### Crystals that contain rubidium: effective electron mass and band gap

Each row of the table is one of 10 crystals that contain rubidium. The columns give the effective electron mass and band gap from GLLB-SC calculations. GPAW was used for all of them. Structure relaxation was done separately, with PBEsol.

| crystal | structure | electron mass (mₑ) | band gap (eV) |
|---|---|---|---|
| RbO | P6_3/mmc | 1.357 | 5.10 |
| RbBe2BO3F2 | R32 | 0.600 | 10.95 |
| RbLiTa2O6 | R32 | 0.599 | 4.66 |
| RbAlO2 | Fd-3m | 0.442 | 7.22 |
| RbCl | CsCl type | 0.410 | 9.47 |
| RbAu3Se2 | P-3m1 | 0.407 | 2.56 |
| Rb2Se | antifluorite | 0.394 | 5.06 |
| RbCdH2I3O | Cc | 0.360 | 4.43 |
| RbBiS2 | R-3m | 0.309 | 2.73 |
| RbInTe2 | I4/mcm | 0.304 | 2.00 |

A larger effective electron mass usually means a larger band gap in this table. The link is a tendency, not an exact one. An exception appears with RbO and RbCl. Of the two, RbO has the larger effective electron mass: 1.357 mₑ versus 0.410 mₑ. Its band gap, however, is smaller: 5.10 eV versus 9.47 eV. RbAu3Se2 and RbCdH2I3O give another counterexample. Here RbAu3Se2 has a larger effective electron mass than RbCdH2I3O, at 0.407 mₑ versus 0.360 mₑ. But the band gap of RbAu3Se2 is smaller, at 2.56 eV versus 4.43 eV. The range of the band gap runs from 2.00 eV for RbInTe2 to 10.95 eV for RbBe2BO3F2.